Young's modulus and mean nearest-neighbour distance for a set of crystals that contain barium

Here we consider 8 crystals that contain barium and report their Young's modulus and mean nearest-neighbour distance, which were calculated at the r2SCAN level with the unnamed code.

| crystal | Young's modulus (GPa) | mean nearest-neighbour distance (Å) |
|---|---|---|
| BaS (rock salt) | 65.12 | 3.21 |
| BaTiSe3 (cubic perovskite) | 77.66 | 2.74 |
| BaTiS3 (cubic perovskite) | 108.85 | 2.61 |
| BaSnO3 (cubic perovskite) | 253.29 | 2.24 |
| Ba2TiSnO6 (Fm-3m) | 267.08 | 2.17 |
| BaTiO3 (cubic perovskite) | 292.65 | 2.16 |
| BaGeO3 (cubic perovskite) | 296.99 | 2.12 |
| BaSiO3 (cubic perovskite) | 337.65 | 2.05 |

Arranged by increasing Young's modulus, the crystals stand in order of decreasing mean nearest-neighbour distance, with no exceptions. A consistent rise in mean nearest-neighbour distance appears down the group in the series BaTiO3 2.16 Å, BaTiS3 2.61 Å, BaTiSe3 2.74 Å. Of all entries, BaS shows the largest mean nearest-neighbour distance and BaSiO3 the smallest.